We ran MACE-MPA-0 calculations in MACE 0.3.16 for 10 crystals of four elements. The table shows the resulting Poisson's ratio, mean nearest-neighbour distance and Debye temperature.

```
crystal,structure,Poisson's ratio,mean nearest-neighbour distance (Å),elastic Debye temperature (K)
HfTiV2O8,Pm,0.37,1.8429,324.5
Ta2AlRhO8,Imm2,0.30,1.9495,504.2
KLiNb2O6,R3,0.26,2.0040,375.9
TiTa2NbO8,P-1,0.34,2.0177,468.0
ZrHfMoN3,Imm2,0.34,2.0428,440.1
HfTi5C2N2,C2,0.29,2.1147,575.2
YSc2Al2N5,R3m,0.25,2.1806,768.3
Zr2Hf2CN3,P-3m1,0.26,2.3017,535.9
CoNi2AgGe4,Pm,0.33,2.3914,300.7
ScTaGa2Pd2,Pmc2_1,0.35,2.6029,280.5
```

Of all entries, YSc2Al2N5 has the highest Debye temperature, 768.3 K. ScTaGa2Pd2 has the lowest one, 280.5 K. Where the Debye temperature is higher, the Poisson's ratio is usually lower. Compare Ta2AlRhO8 (Debye temperature 504.2 K, Poisson's ratio 0.30) with KLiNb2O6 (Debye temperature 375.9 K, Poisson's ratio 0.26). Here the crystal with the higher Debye temperature has the higher Poisson's ratio. 4 crystals in the table contain nitrogen. Their mean Debye temperature is 579.9 K, compared with 375.6 K for the remaining ones.